Each of the 16 crystals that contain calcium in the table has its mean nearest-neighbour distance, minimum direct gap and effective electron mass listed, as calculated with LDA in SIESTA.

| crystal | structure | mean nearest-neighbour distance (Å) | minimum direct gap (eV) | electron mass (mₑ) |
|---|---|---|---|---|
| CaMg2BiAs | P3m1 | 2.7939 | 0.6 | 0.086 |
| SrCaAsI | Pmm2 | 2.8708 | 1.1 | 0.264 |
| SrCaTi2O6 | Amm2 | 2.0130 | 2.3 | 0.551 |
| CaZn3O4 | Amm2 | 1.9548 | 1.4 | 0.245 |
| CaZn3O4 | I-42m | 1.9840 | 1.7 | 0.272 |
| SrCaZr2O6 | P4/mmm | 2.2057 | 3.5 | 0.470 |
| SrCaSn2O6 | P4/mmm | 2.1731 | 2.3 | 0.200 |
| Ca2In2O5 | C2/c | 2.1344 | 1.0 | 0.210 |
| CaSeO4 | I4_1/a | 1.8108 | 2.8 | 0.566 |
| CaAg2GeO4 | I-42m | 1.9562 | 0.4 | 0.220 |
| Ca3P2 | P-3m1 | 2.8526 | 1.2 | 0.476 |
| CaZn2N2 | P-3m1 | 2.1354 | 1.1 | 0.157 |
| CaMg2CdS4 | Cm | 2.4718 | 2.7 | 0.241 |
| CaSeO4 | P6_222 | 1.7998 | 2.9 | 0.536 |
| Ca2SiO4 | I4/mmm | 1.9180 | 5.0 | 0.586 |
| CaCu2SnSe3S | Cm | 2.3954 | 0.5 | 0.129 |

The minimum direct gap and the effective electron mass tend to rise together: a larger minimum direct gap usually comes with a larger effective electron mass. An exception appears with SrCaSn2O6 (minimum direct gap 2.3 eV, effective electron mass 0.200 mₑ) and SrCaAsI (minimum direct gap 1.1 eV, effective electron mass 0.264 mₑ): the crystal with the larger minimum direct gap, SrCaSn2O6, has the smaller effective electron mass.

Keep in mind that these calculations say nothing about whether every crystal here can actually be made. Some exist only on paper.